Crystals of two elements compared by transverse speed of sound, elastic constant C44 and elastic constant C11

Here we collect the transverse speed of sound, elastic constant C44 and elastic constant C11 of 15 crystals of two elements. Every value was calculated with MACE-MPA-0, using MACE.

```
crystal	structure	transverse speed of sound (km/s)	C44 (GPa)	C11 (GPa)
Ga4C	R-3m	1.8	17.4	52.44
LaPb3	Cu3Au type	1.4	26.2	66.75
PrCd3	Fm-3m	1.7	27.0	72.09
NbTe4	P4/mcc	1.9	23.2	91.95
CdSe	rock salt	2.0	24.0	97.03
YNi3	Cu3Au type	2.7	68.2	186.92
Ta3Cu4	I4/mmm	1.9	76.9	220.90
Ir2Sb	antifluorite	1.9	64.8	238.62
FeCu	P4/mmm	2.6	97.5	265.88
Co3Rh	Cu3Au type	3.3	136.0	289.84
Ni7Si4	P-6m2	3.0	50.9	298.34
V7Fe	I4/mmm	3.1	55.1	303.84
AlPt3	Cu3Au type	2.3	115.5	308.33
ZrOs	CsCl type	2.8	98.2	382.17
CoPt	WC type	2.5	77.9	390.45
```

If you sort the crystals by transverse speed of sound, the elastic constant C11 generally climbs along with it, if not at every single step. Not every crystal fits, though. Co3Rh has a higher transverse speed of sound than CoPt (3.3 km/s against 2.5 km/s), yet a lower elastic constant C11 (289.84 GPa against 390.45 GPa). Looking down the transverse speed of sound column, the largest value belongs to Co3Rh (3.3 km/s) and the smallest to LaPb3 (1.4 km/s).